Table of minimum direct gap and mean nearest-neighbour distance for crystals that contain lead

Listed are 16 crystals that contain lead with their minimum direct gap and mean nearest-neighbour distance, as calculated with rev-vdW-DF2 in Quantum ESPRESSO 7.5.

```json
[
  {"crystal": "SnPbSe2 (P4mm)", "minimum direct gap (eV)": 0.53, "mean nearest-neighbour distance (Å)": 2.92},
  {"crystal": "PbTe (Cmcm)", "minimum direct gap (eV)": 0.96, "mean nearest-neighbour distance (Å)": 3.04},
  {"crystal": "Mg2CdPbO4 (P4mm)", "minimum direct gap (eV)": 1.02, "mean nearest-neighbour distance (Å)": 2.10},
  {"crystal": "GeSnPb2S4 (Pm)", "minimum direct gap (eV)": 1.04, "mean nearest-neighbour distance (Å)": 2.59},
  {"crystal": "BePbS2 (P3m1)", "minimum direct gap (eV)": 1.48, "mean nearest-neighbour distance (Å)": 2.35},
  {"crystal": "MgPbO2 (P4/nmm)", "minimum direct gap (eV)": 1.77, "mean nearest-neighbour distance (Å)": 2.16},
  {"crystal": "SnPbI4 (R-3m)", "minimum direct gap (eV)": 1.89, "mean nearest-neighbour distance (Å)": 3.23},
  {"crystal": "SnPb2I6 (P3m1)", "minimum direct gap (eV)": 1.93, "mean nearest-neighbour distance (Å)": 3.24},
  {"crystal": "PbF4 (I4/mmm)", "minimum direct gap (eV)": 2.08, "mean nearest-neighbour distance (Å)": 2.06},
  {"crystal": "SiPb5O8 (P-1)", "minimum direct gap (eV)": 2.12, "mean nearest-neighbour distance (Å)": 2.01},
  {"crystal": "MgPb3O4 (I4mm)", "minimum direct gap (eV)": 2.24, "mean nearest-neighbour distance (Å)": 2.14},
  {"crystal": "PbZrO3 (P4mm)", "minimum direct gap (eV)": 2.63, "mean nearest-neighbour distance (Å)": 2.15},
  {"crystal": "PbCl2 (CdI2 type)", "minimum direct gap (eV)": 2.93, "mean nearest-neighbour distance (Å)": 2.92},
  {"crystal": "PbCl2 (Cmce)", "minimum direct gap (eV)": 2.96, "mean nearest-neighbour distance (Å)": 2.91},
  {"crystal": "CaPbF4 (P4/nmm)", "minimum direct gap (eV)": 4.26, "mean nearest-neighbour distance (Å)": 2.29},
  {"crystal": "PbF2 (Pnma)", "minimum direct gap (eV)": 4.54, "mean nearest-neighbour distance (Å)": 2.46}
]
```

Here minimum direct gap gives no clear indication of mean nearest-neighbour distance. Among these crystals the minimum direct gap is largest for PbF2 (4.54 eV) and smallest for SnPbSe2 (0.53 eV).